Nitrogen vacancies in crystals that contain nitrogen: calculated defect formation energy, outward shift of the neighbours and maximum shift of a host atom

The table below collects the calculated defect formation energy, outward shift of the neighbours and maximum shift of a host atom of 9 nitrogen vacancies in crystals that contain nitrogen, obtained with SevenNet-0 in SevenNet.

| crystal | crystal structure | defect | defect formation energy (eV) | mean outward shift of neighbours (Å) | max. shift of a host atom (Å) |
|---|---|---|---|---|---|
| NbMoN2 | P-6m2 | N vacancy, cell of 47 atoms | -0.5 | -0.155 | 0.244 |
| GeSn5N8 | F-43m | N vacancy (next to 4 Sn), cell of 27 atoms | 0.9 | -0.021 | 0.206 |
| WMoN2 | Pmc2_1 | N vacancy (next to 4 Mo and 2 W), cell of 31 atoms | 1.5 | 0.018 | 0.053 |
| AlGaIn2N4 | P2_1 | N vacancy (next to 1 Ga and 3 In), cell of 31 atoms | 1.6 | -0.097 | 0.213 |
| ZnSiN2 | P3m1 | N vacancy (next to 1 Si), cell of 35 atoms | 1.8 | -0.159 | 0.226 |
| Ge3N4 | P31c | N vacancy (site 1 of 4), cell of 27 atoms | 2.1 | -0.153 | 0.188 |
| Zr3Ti4N7 | C2/m | N vacancy (site 4 of 4), cell of 41 atoms | 3.1 | 0.006 | 0.074 |
| AlGa4InN6 | P3m1 | N vacancy (site 2 of 6), cell of 35 atoms | 4.0 | -0.109 | 0.120 |
| Al5GaN6 | Cm | N vacancy (site 3 of 6), cell of 35 atoms | 6.1 | -0.013 | 0.015 |

Between the N vacancy in Al5GaN6 and the N vacancy in NbMoN2 lies the full spread in maximum shift of a host atom, from 0.015 Å to 0.244 Å. In general, a larger outward shift of the neighbours goes with a smaller maximum shift of a host atom, though not in every case. Against this tendency, the N vacancy in GeSn5N8 has a larger outward shift of the neighbours than the N vacancy in AlGa4InN6 (-0.021 Å against -0.109 Å) but a larger maximum shift of a host atom (0.206 Å against 0.120 Å). The defects are neutral, and their energies are for atoms exchanged with the pure elements.